## Calculated distance to the site's neighbours and density of states near the Fermi level for point defects in crystals that contain platinum

This page collects 17 point defects in crystals that contain platinum together with their distance to the site's neighbours and density of states near the Fermi level, which we calculated with PBEsol using VASP 6.6.1.

```json
[
  {"crystal": "Al4CuPt", "crystal structure": "P4/mmm", "defect": "Co-doped, cell of 24 atoms", "mean distance to neighbours (Å)": 2.42, "DOS within 0.4 eV of the Fermi level (states/eV per atom)": 0.402},
  {"crystal": "PtSeS", "crystal structure": "–", "defect": "12.5% As, sheet", "mean distance to neighbours (Å)": 2.45, "DOS within 0.4 eV of the Fermi level (states/eV per atom)": 0.338},
  {"crystal": "Pt2Si", "crystal structure": "I4/mmm", "defect": "Ge-doped, cell of 24 atoms", "mean distance to neighbours (Å)": 2.51, "DOS within 0.4 eV of the Fermi level (states/eV per atom)": 0.266},
  {"crystal": "CoNiPt", "crystal structure": "P3m1", "defect": "11.1% Cu", "mean distance to neighbours (Å)": 2.59, "DOS within 0.4 eV of the Fermi level (states/eV per atom)": 1.173},
  {"crystal": "FeCoNiPt", "crystal structure": "P2/m", "defect": "25% Zn", "mean distance to neighbours (Å)": 2.60, "DOS within 0.4 eV of the Fermi level (states/eV per atom)": 0.988},
  {"crystal": "PdPtSi2", "crystal structure": "P2_1/m", "defect": "6.25% Ge", "mean distance to neighbours (Å)": 2.64, "DOS within 0.4 eV of the Fermi level (states/eV per atom)": 0.253},
  {"crystal": "CoPtSi2", "crystal structure": "Pmc2_1", "defect": "12.5% Au", "mean distance to neighbours (Å)": 2.65, "DOS within 0.4 eV of the Fermi level (states/eV per atom)": 0.256},
  {"crystal": "PtSi", "crystal structure": "Pnma", "defect": "12.5% Pd", "mean distance to neighbours (Å)": 2.65, "DOS within 0.4 eV of the Fermi level (states/eV per atom)": 0.244},
  {"crystal": "HgPtSn", "crystal structure": "half-Heusler", "defect": "Ni-doped, cell of 24 atoms", "mean distance to neighbours (Å)": 2.66, "DOS within 0.4 eV of the Fermi level (states/eV per atom)": 0.437},
  {"crystal": "CoPt", "crystal structure": "R-3m", "defect": "6.25% Zn", "mean distance to neighbours (Å)": 2.69, "DOS within 0.4 eV of the Fermi level (states/eV per atom)": 1.100},
  {"crystal": "Cu4Ag3Pt", "crystal structure": "Pmm2", "defect": "12.5% Pd", "mean distance to neighbours (Å)": 2.70, "DOS within 0.4 eV of the Fermi level (states/eV per atom)": 0.338},
  {"crystal": "PtRhRu2", "crystal structure": "Pmm2", "defect": "12.5% Au", "mean distance to neighbours (Å)": 2.76, "DOS within 0.4 eV of the Fermi level (states/eV per atom)": 1.274},
  {"crystal": "ZrPt2Te3Se3", "crystal structure": "–", "defect": "16.7% Sb, sheet", "mean distance to neighbours (Å)": 2.77, "DOS within 0.4 eV of the Fermi level (states/eV per atom)": 0.234},
  {"crystal": "Pt7Sb", "crystal structure": "Fm-3m", "defect": "12.5% In", "mean distance to neighbours (Å)": 2.80, "DOS within 0.4 eV of the Fermi level (states/eV per atom)": 1.031},
  {"crystal": "AgPtRu2", "crystal structure": "P3m1", "defect": "16.7% Au", "mean distance to neighbours (Å)": 2.81, "DOS within 0.4 eV of the Fermi level (states/eV per atom)": 0.699},
  {"crystal": "Ga3Pt2", "crystal structure": "P-3m1", "defect": "16.7% Sn", "mean distance to neighbours (Å)": 2.94, "DOS within 0.4 eV of the Fermi level (states/eV per atom)": 0.199},
  {"crystal": "La2AuPt", "crystal structure": "Amm2", "defect": "25% Sr", "mean distance to neighbours (Å)": 3.14, "DOS within 0.4 eV of the Fermi level (states/eV per atom)": 0.721}
]
```

Looking at the distance to the site's neighbours, the values span from 2.42 Å for Co-doped Al4CuPt to 3.14 Å for La2AuPt with 25% Sr. In this table the density of states near the Fermi level and the distance to the site's neighbours show no clear relation to each other.